For 6 crystals of space group P6/mmm, we calculated the elastic constant C11, mean nearest-neighbour distance and elastic constant C33 with PET-MAD-S 1.6, using UPET. The results are collected in the table that follows.

```
crystal,C11 (GPa),mean nearest-neighbour distance (Å),C33 (GPa)
RbC8,452,1.62,54.1
NbB2,430,2.01,282.4
NbAl2,222,2.65,304.3
Sc2Hf2Al3,174,2.82,137.6
NbGa2,125,2.64,251.2
InTlSb4,28,3.10,24.9
```

Of all the crystals in the table, RbC8 has the highest elastic constant C11, at 452 GPa, and InTlSb4 has the lowest, at 28 GPa. The mean nearest-neighbour distance and the elastic constant C11 are broadly linked in an inverse way, in that crystals with a larger mean nearest-neighbour distance mostly show a lower elastic constant C11. The tendency does not hold everywhere. Compared with NbGa2, NbAl2 has a larger mean nearest-neighbour distance (2.65 Å against 2.64 Å) but a higher elastic constant C11 (222 GPa against 125 GPa).